Films with (010) faces compared by mean nearest-neighbour distance and surface energy

Here we look at 7 films with (010) faces. For each one, the mean nearest-neighbour distance and surface energy were computed with PET-OMat-S, using UPET 0.3.1, and the results are collected in the table.

```
crystal,crystal structure,film,mean nearest-neighbour distance (Å),surface energy (J/m²)
KSb(010),P2_1/c,14.2 Å,3.21,0.2
Cd2SeS(010),Pmc2_1,21.9 Å,2.59,0.3
AlTlAsP(010),Pm,18.7 Å,2.47,0.4
InAs(010),rock salt,12.3 Å,2.80,0.4
WSbP(010),Cmc2_1,12.1 Å,2.49,0.9
PdPtSi2(010),Pmn2_1,11.1 Å,2.43,1.4
FeCo(010),Cmmm,10.0 Å,2.43,2.3
```

There is a tendency here, though not a strict law. A higher surface energy generally goes with a smaller mean nearest-neighbour distance. InAs(010) and Cd2SeS(010) run against this tendency. InAs(010) has the higher surface energy of the two (0.4 J/m² and 0.3 J/m²), while its mean nearest-neighbour distance is larger (2.80 Å and 2.59 Å).